Calculated minimum direct gap and formation energy of crystals of space group P-1

For this report I calculated the minimum direct gap and formation energy of 12 crystals of space group P-1, using PBE+D3(BJ) in VASP 6.6.1, and the results are gathered in the table below.

```json
[
  {"crystal": "SbPF10", "minimum direct gap (eV)": 4.090, "formation energy (eV/atom)": -2.3225},
  {"crystal": "LiBH8O7", "minimum direct gap (eV)": 4.051, "formation energy (eV/atom)": -1.2962},
  {"crystal": "AsPF10", "minimum direct gap (eV)": 4.036, "formation energy (eV/atom)": -2.2115},
  {"crystal": "NaBH8O7", "minimum direct gap (eV)": 3.999, "formation energy (eV/atom)": -1.2815},
  {"crystal": "KBH8O7", "minimum direct gap (eV)": 3.950, "formation energy (eV/atom)": -1.2789},
  {"crystal": "RbBH8O7", "minimum direct gap (eV)": 3.885, "formation energy (eV/atom)": -1.2772},
  {"crystal": "As2S3", "minimum direct gap (eV)": 1.819, "formation energy (eV/atom)": -0.1854},
  {"crystal": "Hf3Se2S4", "minimum direct gap (eV)": 1.279, "formation energy (eV/atom)": -1.5755},
  {"crystal": "Re3Se4Cl", "minimum direct gap (eV)": 1.127, "formation energy (eV/atom)": -0.4498},
  {"crystal": "As2Se3S11", "minimum direct gap (eV)": 0.885, "formation energy (eV/atom)": 0.1584},
  {"crystal": "MnReS4", "minimum direct gap (eV)": 0.696, "formation energy (eV/atom)": -0.6620},
  {"crystal": "LiAgAu2Br8", "minimum direct gap (eV)": 0.583, "formation energy (eV/atom)": -0.6172}
]
```

The minimum direct gap is largest for SbPF10, at 4.090 eV, and smallest for LiAgAu2Br8, at 0.583 eV. The data suggest that the formation energy tends to decrease as the minimum direct gap increases, even if not every crystal follows this. KBH8O7 goes against this. Its minimum direct gap is larger than that of Hf3Se2S4 (3.950 eV against 1.279 eV), yet its formation energy is higher (−1.2789 eV/atom against −1.5755 eV/atom). Likewise, As2S3 has a larger minimum direct gap than MnReS4 (1.819 eV and 0.696 eV respectively), but the formation energy of As2S3 is higher, with −0.1854 eV/atom against −0.6620 eV/atom. Although the minimum direct gap of SbPF10 (4.090 eV) is very close to that of LiBH8O7 (4.051 eV), the formation energy is quite different: −2.3225 eV/atom against −1.2962 eV/atom. If the table is split into the 4 crystals that contain boron and the remainder, the mean minimum direct gap is 3.971 eV for the first group and 1.814 eV for the second. The minimum direct gap decreases steadily along the series LiBH8O7 4.051 eV, NaBH8O7 3.999 eV, KBH8O7 3.950 eV, RbBH8O7 3.885 eV, in which a single element is swapped for the one below it in the periodic table. Calculations of this kind do not show whether all of these crystals can actually be made, and some of them exist only on paper.